### Formation energy and volume per atom computed for crystals of space group I4mm that contain sulfur

The table below lists the formation energy and volume per atom of 9 crystals of space group I4mm that contain sulfur, calculated with PBE in VASP 6.6.1.

```
crystal      formation energy (eV/atom)  volume per atom (Å³)
ScBiSO2                           -1.88                16.171
Pb5Te2SeS2                        -0.45                31.857
HgPb2TeS2                         -0.21                29.857
Ge5Te2SeS2                        -0.11                24.444
Sn5Te2SeS2                        -0.32                29.651
HfWS5                             -0.46                34.974
Ca3Zr2Te3S4                       -1.28                29.567
Sr2ScS3F                          -2.29                24.650
ZnPb2TeS2                         -0.29                29.093
```

The volume per atom ranges from 16.171 Å³ for ScBiSO2 to 34.974 Å³ for HfWS5. We find no systematic dependence of the formation energy on the volume per atom among these crystals.

PBE usually gives volumes slightly larger than measured, and hence densities that are slightly too low.